The following table gives the maximum atomic spin moment and work function of 10 sheets that contain vanadium. Every value in it was calculated with PBEsol in GPAW 26.7.0.

```
crystal      max. spin moment of an atom (μB)  work function (eV)
Ta2VS6                                  0.532               5.977
VSnSeS3                                 0.677               5.632
TiVO4                                   0.919               6.289
Hf2VSnS8                                0.957               5.918
HfVO4                                   0.995               5.990
Ti2VSnSe4S4                             1.000               5.594
VBr3                                    1.831               5.476
V3Se4                                   2.038               5.010
V2FeO6                                  3.117               6.569
VFeCl6                                  3.632               6.174
```

Of the crystals in the table, VFeCl6 has the largest maximum atomic spin moment (3.632 μB) and Ta2VS6 the smallest (0.532 μB). In this set, the maximum atomic spin moment and the work function appear to vary independently of each other. Among the 4 crystals that contain sulfur, the maximum atomic spin moment averages 0.791 μB. Among the others it averages 2.089 μB.